Table of effective electron mass, band gap and effective hole mass for crystals that contain sulfur

Listed here are 15 crystals that contain sulfur together with their effective electron mass, band gap and effective hole mass, as calculated in Quantum ESPRESSO at the TPSS level. These calculations start from structures that had already been relaxed with r2SCAN.

| crystal | structure | electron mass (mₑ) | band gap (eV) | hole mass (mₑ) |
|---|---|---|---|---|
| K2LiVS4 | Fddd | 1.76 | 1.72 | 2.004 |
| Li5PS4Cl2 | Amm2 | 1.23 | 2.98 | 1.455 |
| BaMoS4 | I4_1/a | 1.21 | 1.22 | 1.271 |
| Cs2S3 | Cmc2_1 | 0.69 | 1.64 | 3.782 |
| Rb2S3 | Cmc2_1 | 0.64 | 1.59 | 3.312 |
| CsS | P-62m | 0.62 | 1.91 | 2.025 |
| CaS2 | I4/mmm | 0.60 | 1.42 | 0.774 |
| K2S3 | Cmc2_1 | 0.59 | 1.54 | 2.851 |
| KS | P-62m | 0.52 | 1.77 | 1.965 |
| KTaS3 | R3m | 0.48 | 0.68 | 0.677 |
| SrS | rock salt | 0.41 | 2.62 | 0.542 |
| HfSiS4 | I4_1/amd | 0.37 | 1.94 | 0.977 |
| Mg3Zn3Cd2S8 | Cmm2 | 0.21 | 2.39 | 0.536 |
| ZnCd2HgS4 | P3m1 | 0.11 | 0.81 | 0.311 |
| ZnHgS2 | P6_3mc | 0.08 | 0.56 | 0.225 |

- The effective hole mass ranges from 0.225 mₑ for ZnHgS2 to 3.782 mₑ for Cs2S3.
- As a rule, though not always, a larger effective electron mass comes with a larger effective hole mass.
- BaMoS4 does not follow this pattern: its effective electron mass is larger than that of K2S3 (1.21 mₑ against 0.59 mₑ), yet its effective hole mass is smaller (1.271 mₑ against 2.851 mₑ).
- Along the series K2S3 2.851 mₑ, Rb2S3 3.312 mₑ, Cs2S3 3.782 mₑ, in which one element is replaced by the next down its group, the effective hole mass rises at each step.